Point defects in crystals that contain rubidium compared by distance to the site's neighbours and change in volume per atom

Here we compare 15 point defects in crystals that contain rubidium by their distance to the site's neighbours and change in volume per atom. All values come from calculations with PBEsol in VASP 6.6.1.

```json
[
  {"crystal": "RbNaH2O2", "crystal structure": "Pm", "defect": "Ag-doped, cell of 36 atoms", "mean distance to neighbours (Å)": 2.158, "change in volume (%)": -5.21},
  {"crystal": "RbLuF4", "crystal structure": "R-3m", "defect": "Sr-doped, cell of 24 atoms", "mean distance to neighbours (Å)": 2.456, "change in volume (%)": -1.58},
  {"crystal": "Rb2PtI6", "crystal structure": "Fm-3m", "defect": "Se-doped, cell of 36 atoms", "mean distance to neighbours (Å)": 2.441, "change in volume (%)": -1.32},
  {"crystal": "CsRbAg4I6", "crystal structure": "Amm2", "defect": "16.7% Te", "mean distance to neighbours (Å)": 2.651, "change in volume (%)": -1.01},
  {"crystal": "RbSn2AsBr2", "crystal structure": "P-6m2", "defect": "Te-doped, cell of 24 atoms", "mean distance to neighbours (Å)": 3.316, "change in volume (%)": -0.02},
  {"crystal": "RbKWCl6", "crystal structure": "F-43m", "defect": "Mo-doped, cell of 36 atoms", "mean distance to neighbours (Å)": 2.375, "change in volume (%)": 0.07},
  {"crystal": "Rb2TiCu2S4", "crystal structure": "P4_2/mcm", "defect": "6.25% P", "mean distance to neighbours (Å)": 2.290, "change in volume (%)": 0.32},
  {"crystal": "RbYCdN2", "crystal structure": "P-4m2", "defect": "Ga-doped, cell of 30 atoms", "mean distance to neighbours (Å)": 2.056, "change in volume (%)": 0.61},
  {"crystal": "Rb2SbCl6", "crystal structure": "Fm-3m", "defect": "Br-doped, cell of 36 atoms", "mean distance to neighbours (Å)": 2.677, "change in volume (%)": 0.89},
  {"crystal": "RbLiTa2O6", "crystal structure": "Pmm2", "defect": "8.33% F", "mean distance to neighbours (Å)": 2.238, "change in volume (%)": 1.16},
  {"crystal": "RbTlO", "crystal structure": "P4/nmm", "defect": "Cl-doped, cell of 24 atoms", "mean distance to neighbours (Å)": 2.710, "change in volume (%)": 1.48},
  {"crystal": "RbZnF3", "crystal structure": "cubic perovskite", "defect": "Cd-doped, cell of 40 atoms", "mean distance to neighbours (Å)": 2.191, "change in volume (%)": 3.01},
  {"crystal": "RbF", "crystal structure": "rock salt", "defect": "Cl-doped, cell of 32 atoms", "mean distance to neighbours (Å)": 3.029, "change in volume (%)": 3.96},
  {"crystal": "RbK2Cl3", "crystal structure": "Immm", "defect": "25% Ba", "mean distance to neighbours (Å)": 3.083, "change in volume (%)": 7.25},
  {"crystal": "RbKNb2O6", "crystal structure": "Amm2", "defect": "8.33% N", "mean distance to neighbours (Å)": 2.008, "change in volume (%)": 18.49}
]
```

We find no clear pattern between the change in volume per atom and the distance to the site's neighbours in these crystals.